# Reading a table of density of states near the Fermi level and maximum atomic spin moment for films that contain iron

We calculated the density of states near the Fermi level and maximum atomic spin moment of 9 films that contain iron with WC, running the calculations in SIESTA. The table gathers the results. Before these calculations, the crystal structures had been relaxed with a different method, PBE.

| crystal | crystal structure | film | DOS within 0.2 eV of the Fermi level (states/eV per atom) | max. spin moment of an atom (μB) |
|---|---|---|---|---|
| Fe2TeSe(11-20) | P-6m2 | 8.0 Å | 1.304 | 3.223 |
| Fe3Ni2(001) | C2/m | 16.5 Å | 0.909 | 2.825 |
| Fe2NiPt(110) | Pmmm | 6.4 Å | 0.903 | 2.996 |
| FeNi3(111) | Cu3Au type | 8.2 Å | 0.856 | 2.953 |
| Fe3Pd(010) | Cmmm | 4.2 Å | 0.854 | 2.923 |
| ZnFeNiSn(110) | P4mm | 6.4 Å | 0.732 | 2.677 |
| TiFeSb4(100) | I422 | 10.0 Å | 0.713 | 2.618 |
| FeCoB2(100) | Pmn2_1 | 4.5 Å | 0.652 | 2.070 |
| FeCo(110) | CsCl type | 12.1 Å | 0.631 | 2.905 |

A crystal with a larger maximum atomic spin moment will, more often than not, also have a higher density of states near the Fermi level. FeNi3(111) and Fe3Ni2(001) run against this tendency. FeNi3(111) has the larger maximum atomic spin moment of the two (2.953 μB and 2.825 μB), while its density of states near the Fermi level is lower (0.856 states/eV per atom and 0.909 states/eV per atom). Of all the crystals listed, Fe2TeSe(11-20) has the largest maximum atomic spin moment and FeCoB2(100) the smallest maximum atomic spin moment, with 3.223 μB and 2.070 μB.